Computed lattice parameter a, density and lattice parameter b for crystals of space group Pmn2_1 that contain germanium

The lattice parameter a, density and lattice parameter b of 12 crystals of space group Pmn2_1 that contain germanium were calculated with PBE in SIESTA, and the results are collected in the following table.

```
crystal    a (Å)  density (g/cm³)  b (Å)
NiPtGe2   3.6655             10.6  5.622
NiPdSiGe  3.3958              7.6  5.648
CoPdGe2   3.4034              8.6  5.669
NiIrSiGe  3.5432             10.2  5.382
NiPdGe2   3.5294              8.3  5.705
PdRuSiGe  3.1831              8.5  5.772
PdPtGe2   3.6996             10.9  5.857
PdPtSiGe  3.5884             10.3  5.806
ZrPtGe2   4.1452              9.8  6.295
NiPtSiGe  3.5576             10.0  5.562
CoPdSiGe  3.2905              7.8  5.589
CoNiGe2   3.3510              8.0  5.432
```

No crystal in the table exceeds the lattice parameter a of ZrPtGe2 (4.1452 Å), and none falls below that of PdRuSiGe (3.1831 Å). A larger lattice parameter a is, for most entries, accompanied by a higher density. One exception concerns NiPdSiGe and PdRuSiGe. The lattice parameter a is larger for NiPdSiGe (3.3958 Å) than for PdRuSiGe (3.1831 Å), whereas the density is lower for NiPdSiGe (7.6 g/cm³) than for PdRuSiGe (8.5 g/cm³). For the crystals that contain platinum, 5 in number, the lattice parameter a averages 3.7313 Å. The others average 3.3852 Å.